Tin-doped crystals compared by change in volume per atom and substitution energy

Each row gives one of 13 tin-doped crystals. The columns hold the change in volume per atom and substitution energy, as calculated with r2SCAN+SOC in the unnamed plane-wave code.

```
crystal  crystal structure                      defect  change in volume (%)  substitution energy (eV)
Ti2O3                 R-3c  Sn-doped, cell of 40 atoms                   2.4                       5.9
TiS              NiAs type  Sn-doped, cell of 36 atoms                   3.8                       5.0
SiC                    R3m  Sn-doped, cell of 40 atoms                   2.4                       3.3
NiSi                 P2_13  Sn-doped, cell of 32 atoms                   2.9                       1.7
CdP2                Pna2_1  Sn-doped, cell of 24 atoms                   3.1                       1.4
V3Ge                 Pm-3n  Sn-doped, cell of 32 atoms                   1.6                       1.2
TiAlCu2            Heusler  Sn-doped, cell of 32 atoms                   1.5                       1.0
Ti2SbP            P6_3/mmc  Sn-doped, cell of 32 atoms                   0.1                       0.8
Al3Ni2               P-3m1  Sn-doped, cell of 30 atoms                   1.6                       0.8
Nb2GaC            P6_3/mmc  Sn-doped, cell of 32 atoms                   1.2                       0.5
InRh             CsCl type  Sn-doped, cell of 32 atoms                   0.1                       0.4
Ti2InN            P6_3/mmc  Sn-doped, cell of 32 atoms                  −0.1                       0.1
CuPd             CsCl type  Sn-doped, cell of 32 atoms                   1.8                      −1.8
```

Crystals with a larger change in volume per atom mostly have a higher substitution energy as well. The tendency has exceptions. Sn-doped CuPd and Sn-doped Ti2SbP do not fit the tendency. The change in volume per atom is 1.8 % for Sn-doped CuPd and 0.1 % for Sn-doped Ti2SbP. The substitution energy is −1.8 eV for Sn-doped CuPd and 0.8 eV for Sn-doped Ti2SbP, so the substitution energy of Sn-doped CuPd is lower. Sn-doped CdP2 and Sn-doped Ti2O3 form a further exception. Sn-doped CdP2 has the larger change in volume per atom, 3.1 % against 2.4 %, yet its substitution energy is lower, 1.4 eV against 5.9 eV.